Calculated surface energy and density of states near the Fermi level of films that contain gallium

The table lists the surface energy and density of states near the Fermi level of 8 films that contain gallium, calculated with PBEsol in Quantum ESPRESSO 7.5.

```
crystal,crystal structure,film,surface energy (J/m²),DOS within 0.2 eV of the Fermi level (states/eV per atom)
Li3GaIn(11-20),R3m,6.8 Å,0.8,0.4
ZnAl2Ga2Pt(010),R3m,6.3 Å,1.2,0.5
Zr2GaSb(010),Amm2,7.7 Å,1.9,0.9
Ta2AlGa(110),Pmmm,4.6 Å,1.9,0.8
Ta4GaSe8(001),F-43m,10.3 Å,0.4,0.4
Zr2GaBi(010),Amm2,3.9 Å,1.5,1.3
BaSrAlGa3(11-20),P3m1,8.8 Å,0.9,0.8
GaBSbN(11-20),R3m,5.2 Å,0.6,0.2
```

Zr2GaBi(010) has the highest density of states near the Fermi level in the table, at 1.3 states/eV per atom, while GaBSbN(11-20) has the lowest, at 0.2 states/eV per atom. Where the density of states near the Fermi level is higher, the surface energy is usually higher too, although the relation is not strict. Zr2GaBi(010) and Ta2AlGa(110) run against this trend. The density of states near the Fermi level of Zr2GaBi(010) is higher (1.3 states/eV per atom versus 0.8 states/eV per atom), while its surface energy is lower (1.5 J/m² versus 1.9 J/m²).